Listed here are 17 point defects in crystals that contain germanium together with their density of states near the Fermi level, distance to the site's neighbours and change in volume per atom, each obtained from an LDA calculation in CP2K.

| crystal | crystal structure | defect | DOS within 0.4 eV of the Fermi level (states/eV per atom) | mean distance to neighbours (Å) | change in volume (%) |
|---|---|---|---|---|---|
| Ti2SiGe | C2/m | 25% As | 0.59 | 2.8245 | 2.154 |
| Ge3Sn2 | Cm | 12.5% In | 0.12 | 2.7024 | −0.286 |
| GeSn | Pmma | 25% In | 0.16 | 2.6872 | −0.718 |
| Ti2Si3Ge | C222 | 16.7% Ga | 0.44 | 2.6783 | 1.779 |
| SiGeSn2 | R3m | 14.3% In | 0.14 | 2.6588 | 0.914 |
| GeSeS | P-3m1 | 12.5% In | 0.24 | 2.6382 | 1.617 |
| Si2GeSn | P3m1 | As-doped, cell of 32 atoms | 0.13 | 2.5469 | 0.139 |
| Ni4Si3Ge | R3 | 25% Fe | 0.37 | 2.5438 | −2.145 |
| ZrGeSeS3 | P3m1 | 8.33% P | 0.25 | 2.5305 | −1.147 |
| Si2GeC | P-4m2 | 12.5% Bi | 0.15 | 2.5128 | 2.554 |
| Si3Ge4Sn | P3m1 | Al-doped, cell of 32 atoms | 0.08 | 2.4036 | −1.283 |
| SiGeSn | P3m1 | 12.5% Ga | 0.11 | 2.4030 | −1.954 |
| Si3Ge4C | P3m1 | Ga-doped, cell of 32 atoms | 0.11 | 2.3053 | 0.016 |
| Ge5Sn3 | P-43m | 16.7% C | 0.20 | 2.1426 | −8.597 |
| Ge3Sn | Pmn2_1 | 4.17% B | 0.10 | 2.1147 | −3.229 |
| Si4GeSn3 | P-43m | C-doped, cell of 32 atoms | 0.06 | 1.9909 | −3.949 |
| Si3Ge3Sn2C2 | R3m | Al-doped, cell of 30 atoms | 0.14 | 1.9398 | −2.187 |

Sorting the table by distance to the site's neighbours shows the change in volume per atom changing in the same direction in most cases, if not in all. Among the crystals that break the pattern are Ge3Sn2 with 12.5% In and Si2GeC with 12.5% Bi, where a larger distance to the site's neighbours for Ge3Sn2 with 12.5% In (2.7024 Å against 2.5128 Å) goes with a smaller change in volume per atom (−0.286 % against 2.554 %). Although Ni4Si3Ge with 25% Fe and Si2GeC with 12.5% Bi are almost equal in distance to the site's neighbours (2.5438 Å and 2.5128 Å), they differ markedly in change in volume per atom (−2.145 % and 2.554 %).